Computed mean nearest-neighbour distance and density of states near the Fermi level of crystals that contain zirconium

The mean nearest-neighbour distance and density of states near the Fermi level of 7 crystals that contain zirconium were calculated with rev-vdW-DF2 in Quantum ESPRESSO 7.5 and are gathered in the table that follows. The column of mean atomic masses is derived from the formulas and is independent of the calculations. Not all of the crystals listed here are necessarily accessible in practice, since calculations of this kind do not settle that question, and some exist only on paper.

```
crystal	mean nearest-neighbour distance (Å)	DOS within 0.2 eV of the Fermi level (states/eV per atom)	mean atomic mass (u)
ZrW2S6 (P-3m1)	2.473	0.335	72.36
ZrSi4Ge4C (R3m)	2.269	0.468	50.61
ZrReTe2S2 (P-6m2)	2.681	0.963	99.46
ZrTiTe4 (P2/m)	2.811	0.374	108.25
ZrS2 (P6_3/mmc)	2.589	0.248	51.78
ZrWSe4 (P2/m)	2.597	0.548	98.49
Zr2Ge2SnC (P3m1)	2.443	0.556	76.40
```

The largest mean nearest-neighbour distance in the set belongs to ZrTiTe4 (2.811 Å), and the smallest belongs to ZrSi4Ge4C (2.269 Å). As a rule, though with exceptions, a crystal whose mean atomic mass is higher also has a larger mean nearest-neighbour distance. Among the crystals that break the pattern are Zr2Ge2SnC and ZrS2, where a higher mean atomic mass for Zr2Ge2SnC (76.40 u against 51.78 u) goes with a smaller mean nearest-neighbour distance (2.443 Å against 2.589 Å).